The table below lists the electron affinity, minimum direct gap and ionisation energy of 16 films with (010) faces, all calculated at the PBEsol level with CP2K 2026.2. All structures had been relaxed beforehand at the r2SCAN level.

| crystal | crystal structure | film | electron affinity (eV) | minimum direct gap (eV) | ionisation energy (eV) |
|---|---|---|---|---|---|
| KClO3(010) | P2_1/m | 5.6 Å | 1.33 | 5.6 | 6.88 |
| RbK2Cl3(010) | Immm | 12.7 Å | 1.28 | 4.9 | 6.13 |
| ZrHfO4(010) | Pc | 5.2 Å | 3.29 | 4.0 | 7.29 |
| KSeCN(010) | Pbcm | 13.4 Å | 1.88 | 3.6 | 5.48 |
| Nb2O5(010) | Pmmn | 12.9 Å | 4.61 | 2.2 | 5.89 |
| HfGeO4(010) | Cmmm | 6.6 Å | 5.34 | 2.1 | 7.45 |
| TaNbO5(010) | P2_1/m | 9.6 Å | 4.25 | 2.0 | 6.19 |
| AlGa2InP4(010) | Cm | 7.8 Å | 3.97 | 1.9 | 5.69 |
| TaVO5(010) | P2_1/m | 3.7 Å | 5.08 | 1.9 | 6.91 |
| CuAgS(010) | Pnma | 7.9 Å | 3.94 | 1.6 | 5.49 |
| AlGa2In2P5(010) | Cm | 7.9 Å | 4.12 | 1.5 | 5.40 |
| Ge2SiN4(010) | P2_1/m | 7.6 Å | 4.92 | 0.9 | 5.87 |
| Ge2Sb2Te5(010) | Cm | 6.0 Å | 3.88 | 0.8 | 4.66 |
| Na3In2CoO6(010) | C2/m | 14.1 Å | 3.21 | 0.6 | 3.74 |
| Al3SbPN(010) | Cm | 5.4 Å | 4.66 | 0.5 | 5.02 |
| YCN(010) | C2/m | 5.6 Å | 2.34 | 0.3 | 2.61 |

On the whole, crystals with a higher ionisation energy also have a larger minimum direct gap, though the tendency is not without exceptions. The tendency does not hold for TaVO5(010) and KSeCN(010). Although the ionisation energy of TaVO5(010) is higher (6.91 eV as against 5.48 eV), its minimum direct gap of 1.9 eV is smaller than the 3.6 eV of KSeCN(010).